Gap between filled and empty levels, maximum shift of a host atom, defect formation energy and outward shift of the neighbours of point defects in crystals that contain oxygen from calculation

For 9 point defects in crystals that contain oxygen, the gap between filled and empty levels, maximum shift of a host atom, defect formation energy and outward shift of the neighbours listed here were calculated with PBE, using the unnamed code.

```
crystal,crystal structure,defect,gap between filled and empty levels (eV),max. shift of a host atom (Å),defect formation energy (eV),mean outward shift of neighbours (Å)
CoCO3,R-3c,"O vacancy, cell of 39 atoms",0.366,0.531,4.4,-0.21
YTaO4,P2_1,"Ta-on-Y antisite, cell of 24 atoms",0.058,0.278,4.6,-0.18
Mg2ZnCdO4,Cm,"Mg-on-Cd antisite, cell of 32 atoms",1.321,0.199,-3.4,-0.18
Mg4Zn3O7,C2/m,"O vacancy (site 4 of 4), cell of 55 atoms",1.820,0.480,4.9,-0.06
LiNbO3,R3c,"Nb-on-Li antisite, cell of 40 atoms",0.130,0.158,2.5,0.00
Zn2In2CdO6,R3m,"Zn-on-In antisite (5-fold site), cell of 44 atoms",0.000,0.262,1.1,0.00
ZrO2,P2_1/c,"O vacancy (4-fold site), cell of 23 atoms",1.039,0.074,5.9,0.00
Na2TaNbO6,R3,"Na vacancy (site 2 of 2), cell of 39 atoms",0.000,0.117,4.2,0.09
Ga3InO6,Cm,"In-on-Ga antisite (site 2 of 3), cell of 30 atoms",1.636,0.175,1.4,0.16
```

- With 0.16 Å, the In-on-Ga antisite in Ga3InO6 has the largest outward shift of the neighbours in the table, and the O vacancy in CoCO3 has the smallest, at -0.21 Å.
- As a rule, the maximum shift of a host atom tends to be smaller where the outward shift of the neighbours is larger.
- For the In-on-Ga antisite in Ga3InO6, the outward shift of the neighbours of 0.16 Å exceeds the 0.00 Å of the O vacancy in ZrO2, yet its maximum shift of a host atom is larger, 0.175 Å against 0.074 Å, contrary to the trend.

Defect energies refer to neutral defects, with atoms exchanged with the pure elements.